For this report, the ionisation energy, electron affinity and band gap of 16 films that contain aluminium were calculated with PBE+D3(BJ) using VASP 6.6.1, and the results are collected in the following table. For the structures, I used geometries that had been relaxed earlier with PBE.

| crystal | crystal structure | film | ionisation energy (eV) | electron affinity (eV) | band gap (eV) |
|---|---|---|---|---|---|
| Al2O3(0001) | R-3c | 8.8 Å | 6.56 | 1.9 | 4.65 |
| LaAlO3(100) | I4/mcm | 5.4 Å | 5.66 | 2.1 | 3.55 |
| Al4AsP3(11-20) | R3m | 5.9 Å | 5.49 | 5.1 | 0.39 |
| CaAl2SiPb(11-20) | P3m1 | 4.3 Å | 4.25 | 3.5 | 0.75 |
| Al2AsP(11-20) | R3m | 4.0 Å | 5.83 | 3.7 | 2.10 |
| Al3Ga2As3P2(100) | Imm2 | 6.0 Å | 5.35 | 4.9 | 0.41 |
| AlBAs2(11-20) | R3m | 9.3 Å | 4.92 | 4.5 | 0.43 |
| AlAgSeS(010) | Cc | 8.3 Å | 5.74 | 4.0 | 1.76 |
| AlIn2SbAs2(11-20) | P3m1 | 4.4 Å | 5.17 | 3.7 | 1.52 |
| AlPO4(100) | I-4 | 10.2 Å | 8.38 | 4.6 | 3.80 |
| Al2InP3(100) | Cmc2_1 | 6.0 Å | 5.82 | 4.5 | 1.34 |
| AlN(110) | zinc blende | 6.2 Å | 5.73 | 3.3 | 2.41 |
| LiAlO2(001) | P4_12_12 | 7.9 Å | 6.28 | 2.5 | 3.76 |
| AlCuH4(100) | Cmmm | 5.9 Å | 4.72 | 4.1 | 0.63 |
| Al2GaAs3(100) | Imm2 | 6.1 Å | 5.24 | 4.9 | 0.35 |
| AlAs(10-10) | wurtzite | 10.5 Å | 5.34 | 3.8 | 1.57 |

There is a tendency in the table for a higher ionisation energy to go together with a larger band gap, even if not every crystal fits it. When Al4AsP3(11-20) and CaAl2SiPb(11-20) are compared, the tendency is reversed: Al4AsP3(11-20) has the higher ionisation energy, 5.49 eV against 4.25 eV, yet its band gap is smaller, 0.39 eV against 0.75 eV. Another case that goes against the trend involves Al3Ga2As3P2(100) and AlIn2SbAs2(11-20), where the ionisation energy of Al3Ga2As3P2(100) (5.35 eV) is higher than that of AlIn2SbAs2(11-20) (5.17 eV), while the band gap of Al3Ga2As3P2(100), at 0.41 eV, is smaller than that of AlIn2SbAs2(11-20), at 1.52 eV. If the table is split into the 4 crystals that contain oxygen and the others, the mean band gap is 3.94 eV for the first group and 1.14 eV for the second. In terms of ionisation energy, LaAlO3(100) and AlAgSeS(010) are almost the same (5.66 eV against 5.74 eV), whereas their band gap is clearly different (3.55 eV against 1.76 eV). The band gap ranges from 0.35 eV for Al2GaAs3(100), which has the smallest band gap, up to 4.65 eV for Al2O3(0001), which has the largest band gap.